Here we report the elastic constant C44, Young's modulus and density for 12 crystals of space group Pa-3, all calculated with PET-OMat-S+D3(BJ) using UPET.

```
crystal  C44 (GPa)  Young's modulus (GPa)  density (g/cm³)
AlHO2        133.5                    356            3.655
ScHO2         79.1                    217            3.663
LuHO2         72.9                    173            8.714
InHO2         66.0                    170            6.373
GaAs          38.9                     98            5.718
AlAs          38.9                     98            4.066
TlHO2         37.3                     95            9.100
BeTe2         46.3                     86            6.612
MgTe2         27.5                     65            5.455
InAs          24.6                     65            6.103
CaTe2          8.3                     27            4.709
SrTe2          3.2                     12            4.772
```

The Young's modulus and the elastic constant C44 tend to rise together: a higher Young's modulus usually comes with a higher elastic constant C44. GaAs and BeTe2 run against this tendency: GaAs has the higher Young's modulus (98 GPa against 86 GPa), yet its elastic constant C44 is lower (38.9 GPa against 46.3 GPa). Averaged over the 5 crystals that contain oxygen, the elastic constant C44 comes to 77.8 GPa. The other crystals give a mean of 26.8 GPa.